**Crystals of space group F-43m that contain fluorine: calculated lattice parameters a**

The lattice parameters a given below for 12 crystals of space group F-43m that contain fluorine come from calculations with PBE+U in VASP 6.6.1. The mean atomic mass is not a result of the calculations but follows directly from the formula.

| crystal | mean atomic mass (u) | a (Å) |
|---|---|---|
| Tl4FeF7 | 83.9 | 10.627 |
| Tl4NiF7 | 84.1 | 10.409 |
| FeAg4F7 | 51.7 | 9.671 |
| CrAg4F7 | 51.4 | 9.661 |
| NiAg4F7 | 51.9 | 9.575 |
| Na4FeF7 | 23.4 | 9.409 |
| Na4CrF7 | 23.1 | 9.392 |
| MnCu4F7 | 36.8 | 9.117 |
| FeCu4F7 | 36.9 | 9.008 |
| NiCu4F7 | 37.2 | 8.956 |
| Li4VF7 | 17.6 | 8.418 |
| Li4CrF7 | 17.7 | 8.374 |

Of all the crystals listed, Tl4FeF7 has the largest lattice parameter a (10.627 Å) and Li4CrF7 the smallest (8.374 Å). The lattice parameter a and the mean atomic mass broadly rise together: a larger lattice parameter a usually comes with a higher mean atomic mass. Na4FeF7 and NiCu4F7 go against this tendency: with a lattice parameter a of 9.409 Å, Na4FeF7 exceeds NiCu4F7 (8.956 Å) in this respect, yet its mean atomic mass, 23.4 u, is lower than that of NiCu4F7, 37.2 u.